We calculated the volume per atom and maximum zone-centre phonon frequency without LO shift of 10 crystals of space group P6_3/mmc with r2SCAN+D3(BJ), using the unnamed plane-wave code. The results are collected in the table.

| crystal | volume per atom (Å³) | max. phonon at Γ, no LO shift (cm⁻¹) |
|---|---|---|
| MoS2 | 17.9 | 476 |
| LiTaO2 | 9.3 | 705 |
| GaCuO2 | 10.8 | 777 |
| GaS | 21.6 | 367 |
| VSe2 | 20.4 | 359 |
| TaS2 | 19.5 | 408 |
| AlS | 21.7 | 506 |
| SnS2 | 22.7 | 373 |
| MoSe2 | 20.5 | 356 |
| VTe2 | 25.9 | 301 |

In most cases, the crystals with a larger volume per atom are those with a lower maximum zone-centre phonon frequency without LO shift. The tendency does not hold for AlS and VSe2. With 21.7 Å³ against 20.4 Å³, AlS has the larger volume per atom, but with 506 cm⁻¹ against 359 cm⁻¹, its maximum zone-centre phonon frequency without LO shift is higher. The volume per atom ranges from 9.3 Å³ for LiTaO2 to 25.9 Å³ for VTe2.